For 8 crystals of space group R3m, the bulk modulus, Debye temperature and elastic constant C13 were calculated with MACE-MPA-0 using MACE. The results are given below.

```
crystal	bulk modulus (GPa)	elastic Debye temperature (K)	C13 (GPa)
Zr2HfNb2N5	279	512.7	227.85
TiCoSi2Ge2	115	427.6	80.99
Al5P4N	101	508.7	63.78
Si3GeSn	73	340.9	46.90
TlAuP2	55	133.7	39.30
Ga4InAs5	58	261.0	31.10
AlIn4Sb2As3	48	210.4	28.98
GeSe	30	193.6	23.64
```

The elastic constant C13 is mostly higher where the bulk modulus is higher, though not in every case. Ga4InAs5 and TlAuP2 run against this tendency: Ga4InAs5 has the higher bulk modulus (58 GPa against 55 GPa), yet its elastic constant C13 is lower (31.10 GPa against 39.30 GPa). The highest elastic constant C13 in the table belongs to Zr2HfNb2N5, at 227.85 GPa. The lowest elastic constant C13 belongs to GeSe, at 23.64 GPa.